We start from a table of 8 crystals of three elements. The columns give the band gap, mean nearest-neighbour distance and formation energy, which were obtained from AM05 calculations run in SIESTA. Note the difference in kind here: the mean atomic mass comes from the formula alone, not from the calculations.

| crystal | band gap (eV) | mean nearest-neighbour distance (Å) | mean atomic mass (u) | formation energy (eV/atom) |
|---|---|---|---|---|
| BaBi2Cl8 (C2/m) | 2.44 | 2.89 | 76.3 | -1.4180 |
| Na4SeS (P4/mmm) | 2.30 | 2.88 | 33.8 | -1.0844 |
| Zn3CdO4 (Pm) | 0.41 | 2.00 | 46.6 | -1.2999 |
| GaAgTe2 (I-42d) | 0.29 | 2.69 | 108.2 | -0.2108 |
| CsSnI3 (cubic perovskite) | 0.20 | 3.35 | 126.5 | -1.2562 |
| Zn3Te2Se (P-3m1) | 0.00 | 2.73 | 88.4 | -0.1996 |
| YZnSn (Ima2) | 0.00 | 2.76 | 91.0 | -0.4888 |
| MgCu2Ge (Heusler) | 0.00 | 2.64 | 56.0 | -0.0126 |

Among the crystals, 3 contain zinc. Their band gap averages 0.14 eV, and that of the other crystals averages 1.05 eV. As a rule, a higher formation energy tends to come with a smaller band gap in this table, though not in every case. Compare Na4SeS and Zn3CdO4. Na4SeS has the higher formation energy, -1.0844 eV/atom against -1.2999 eV/atom. But its band gap, 2.30 eV, is larger than the 0.41 eV of Zn3CdO4.